Calculated density, minimum optical phonon frequency, maximum zone-centre phonon frequency without LO shift and mean nearest-neighbour distance for crystals of space group P-43m

Using SevenNet-l3i5 in SevenNet, the density, minimum optical phonon frequency, maximum zone-centre phonon frequency without LO shift and mean nearest-neighbour distance were calculated for 16 crystals of space group P-43m, and the results are tabulated below.

```
crystal  density (g/cm³)  min. optical phonon at Γ (cm⁻¹)  max. phonon at Γ, no LO shift (cm⁻¹)  mean nearest-neighbour distance (Å)
SiGe7                4.8                               84                                   331                                 2.45
Zr3HfS8              4.7                              −59                                   360                                 2.58
Al3InP4              3.0                              101                                   392                                 2.41
Cu4BrN               5.4                              −66                                   450                                 1.94
CaZn3O4              4.6                              133                                   486                                 2.05
Ge7C                 5.1                               69                                   504                                 2.24
TiAl3N4              3.4                              214                                   582                                 1.93
AlCuF4               3.2                               81                                   697                                 1.78
ZrHf3O8              9.3                             −130                                   703                                 2.11
GaAl3N4              3.9                              238                                   713                                 1.91
Zr3HfO8              7.0                               41                                   714                                 2.10
Ti3SiC4              3.6                              183                                   734                                 1.98
Zr3SiC4              4.7                              149                                   734                                 2.07
Mo3SiC4              6.2                               93                                   804                                 1.90
Si3C5                3.2                              363                                   853                                 1.74
Cu4HN                6.9                               20                                  1166                                 1.66
```

The density and the minimum optical phonon frequency broadly run in opposite directions: crystals with a higher density generally have a lower minimum optical phonon frequency. For GaAl3N4 and Al3InP4 the order is different: GaAl3N4 has the higher density (3.9 g/cm³ versus 3.0 g/cm³), while its minimum optical phonon frequency (238 cm⁻¹) is higher than that of Al3InP4 (101 cm⁻¹). Zr3SiC4 relative to AlCuF4 is a further case. Its density is higher (4.7 g/cm³ and 3.2 g/cm³ respectively), whereas its minimum optical phonon frequency is higher (149 cm⁻¹ and 81 cm⁻¹ respectively).

Any negative phonon frequency below represents an imaginary mode. A structure with such a mode is not stable in its present form.